Minimum direct gap, electron affinity and ionisation energy of films with (100) faces

Each row holds one of 11 films with (100) faces, with its minimum direct gap, electron affinity and ionisation energy as calculated by optB88-vdW in CP2K 2026.2. Before these calculations, we relax all crystal structures with PBE.

```json
[
  {"crystal": "Cd2SnF6(100)", "crystal structure": "I4/mmm", "film": "4.0 Å", "minimum direct gap (eV)": 2.784, "electron affinity (eV)": 4.474, "ionisation energy (eV)": 6.364},
  {"crystal": "Sr2ZnCdP2F2(100)", "crystal structure": "–", "film": "8 Å, Cd at the surface", "minimum direct gap (eV)": 0.428, "electron affinity (eV)": 3.302, "ionisation energy (eV)": 3.731},
  {"crystal": "SrZnPF(100)", "crystal structure": "–", "film": "8 Å, Zn at the surface", "minimum direct gap (eV)": 1.201, "electron affinity (eV)": 2.872, "ionisation energy (eV)": 4.073},
  {"crystal": "Pt3Ge2(100)", "crystal structure": "Cmcm", "film": "3.5 Å", "minimum direct gap (eV)": 0.219, "electron affinity (eV)": 5.030, "ionisation energy (eV)": 5.237},
  {"crystal": "Na6PbO5(100)", "crystal structure": "I4mm", "film": "11.7 Å", "minimum direct gap (eV)": 0.208, "electron affinity (eV)": 3.684, "ionisation energy (eV)": 3.846},
  {"crystal": "Cd4PbSe5(100)", "crystal structure": "Imm2", "film": "8.9 Å", "minimum direct gap (eV)": 1.222, "electron affinity (eV)": 4.068, "ionisation energy (eV)": 5.290},
  {"crystal": "Sr2MgZnP2F2(100)", "crystal structure": "–", "film": "8 Å, Mg at the surface", "minimum direct gap (eV)": 0.719, "electron affinity (eV)": 3.010, "ionisation energy (eV)": 3.729},
  {"crystal": "ZnAg2SiSe4(100)", "crystal structure": "I-4", "film": "15.0 Å", "minimum direct gap (eV)": 1.187, "electron affinity (eV)": 4.771, "ionisation energy (eV)": 5.784},
  {"crystal": "ZrHfO4(100)", "crystal structure": "I-4m2", "film": "8.0 Å", "minimum direct gap (eV)": 4.349, "electron affinity (eV)": 2.994, "ionisation energy (eV)": 6.986},
  {"crystal": "SiGe4(100)", "crystal structure": "C2/m", "film": "17.4 Å, H-capped", "minimum direct gap (eV)": 0.853, "electron affinity (eV)": 3.619, "ionisation energy (eV)": 4.239},
  {"crystal": "ZnGeN2(100)", "crystal structure": "Pna2_1", "film": "8.3 Å", "minimum direct gap (eV)": 1.166, "electron affinity (eV)": 4.721, "ionisation energy (eV)": 5.808}
]
```

At 4.349 eV, the minimum direct gap of ZrHfO4(100) is the largest in the table. Na6PbO5(100) sits at the other end with 0.208 eV. As a rule, though not without exceptions, the ionisation energy is higher where the minimum direct gap is larger. The tendency does not hold for SrZnPF(100) and Pt3Ge2(100). Although SrZnPF(100) has a larger minimum direct gap (1.201 eV, against 0.219 eV for Pt3Ge2(100)), its ionisation energy of 4.073 eV is lower than the 5.237 eV of Pt3Ge2(100). SrZnPF(100) and ZnAg2SiSe4(100) match closely in minimum direct gap (1.201 eV against 1.187 eV) and still differ clearly in ionisation energy (4.073 eV against 5.784 eV).